Listed: surface energy, net spin moment per atom and electron affinity of 6 films that contain manganese. All values were calculated with r2SCAN in the unnamed plane-wave code.

```
crystal	crystal structure	film	surface energy (J/m²)	net moment per atom (μB)	electron affinity (eV)
V2Mn2O7(010)	C2/m	4.3 Å	0.833	0.9	4.0
MnZn4Se5(11-20)	R3m	6.1 Å	0.462	0.5	4.0
Mn2As2O7(110)	C2/m	15.7 Å	0.503	0.9	4.2
La2MgMnO6(11-20)	R-3	5.5 Å	1.282	0.3	4.3
Mn2ZnO6(11-20)	P-31m	9.6 Å	1.050	0.4	6.9
MnNiF6(11-20)	R-3	4.9 Å	1.092	0.6	8.0
```

Of all entries, the surface energy is highest for La2MgMnO6(11-20), at 1.282 J/m², and lowest for MnZn4Se5(11-20), at 0.462 J/m². As a rule, the surface energy rises with the electron affinity in this table. Mn2As2O7(110) and V2Mn2O7(010) run against this. Mn2As2O7(110) has the larger electron affinity (4.2 eV against 4.0 eV), but its surface energy, 0.503 J/m², is lower than the 0.833 J/m² of V2Mn2O7(010).